Films with (0001) faces: minimum direct gap, ionisation energy and electron affinity from calculation

Using GPAW at the HSE06@PBE level, the minimum direct gap, ionisation energy and electron affinity were worked out for 10 films with (0001) faces, as the table shows. The calculations started from structures that had already been relaxed with LDA.

| crystal | crystal structure | film | minimum direct gap (eV) | ionisation energy (eV) | electron affinity (eV) |
|---|---|---|---|---|---|
| Al2O3(0001) | – | 9 Å, Al at the surface | 6.4 | 7.699 | 1.3 |
| In2S3(0001) | R-3c | 8.7 Å | 2.8 | 7.439 | 4.7 |
| GaInO3(0001) | R-3 | 4.7 Å | 3.0 | 6.506 | 3.5 |
| SiSn(0001) | R-3m | 6.9 Å, H-capped | 1.4 | 4.969 | 3.6 |
| In2O3(0001) | R-3c | 7.2 Å | 3.2 | 7.728 | 4.6 |
| ZnCd2Sn3O9(0001) | – | 15 Å, Zn at the surface | 3.2 | 8.215 | 5.0 |
| LiNb2HO6(0001) | – | 9 Å, H at the surface | 5.4 | 9.053 | 3.8 |
| Si15P2N18(0001) | – | 7 Å, P at the surface | 3.1 | 6.707 | 3.9 |
| GeO2(0001) | P3_221 | 7.5 Å | 4.8 | 9.555 | 4.8 |
| LuAl3O6(0001) | – | 9 Å, Lu at the surface | 2.1 | 3.345 | 1.2 |

Among these crystals, ZnCd2Sn3O9(0001) had the largest electron affinity, at 5.0 eV, and LuAl3O6(0001) the smallest, at 1.2 eV. The ionisation energy and the electron affinity tended to go up together in this table.

The tendency did not hold for LiNb2HO6(0001) and In2S3(0001). Although LiNb2HO6(0001) had the higher ionisation energy, 9.053 eV against 7.439 eV, its electron affinity was smaller (3.8 eV against 4.7 eV). The ionisation energy hardly separated Al2O3(0001) from In2O3(0001) (7.699 eV against 7.728 eV). The electron affinity did, at 1.3 eV against 4.6 eV.